Calculated band gaps for 14 crystals of space group Pm. Method: PBE0. Code: the unnamed code. Structures were relaxed beforehand with a different method, PBEsol. Mean atomic mass here is a formula value, not an output of the runs.

| crystal | band gap (eV) | mean atomic mass (u) |
|---|---|---|
| Si3Ge3N8 | 5.6 | 30 |
| HfTi2SiO8 | 4.2 | 36 |
| HfTiSiGeO8 | 4.3 | 38 |
| Al2AsP | 2.6 | 40 |
| HfSiGe2O8 | 4.4 | 40 |
| ZrHfTi2O8 | 5.4 | 41 |
| Al5InAs3P3 | 2.7 | 47 |
| TaSbO5 | 3.8 | 55 |
| Ga2AsP | 2.6 | 61 |
| AlInAsP | 2.6 | 62 |
| AlIn5As3P3 | 2.0 | 77 |
| In4SeS3 | 2.0 | 79 |
| In2AsP | 1.5 | 84 |
| In4Se3S | 1.6 | 91 |

Si3Ge3N8 has the largest band gap in the table, 5.6 eV. In2AsP has the smallest, 1.5 eV. Most crystals here follow one pattern. The higher the mean atomic mass, the smaller the band gap. A few break it. Compare ZrHfTi2O8 and HfTi2SiO8. ZrHfTi2O8 has the higher mean atomic mass, 41 u against 36 u. But its band gap is larger, 5.4 eV against 4.2 eV. Split the table. The 6 crystals that contain indium have a mean band gap of 2.1 eV. The remaining ones have 4.1 eV.

The calculations say nothing about whether each crystal can be made. Some of them exist only on paper.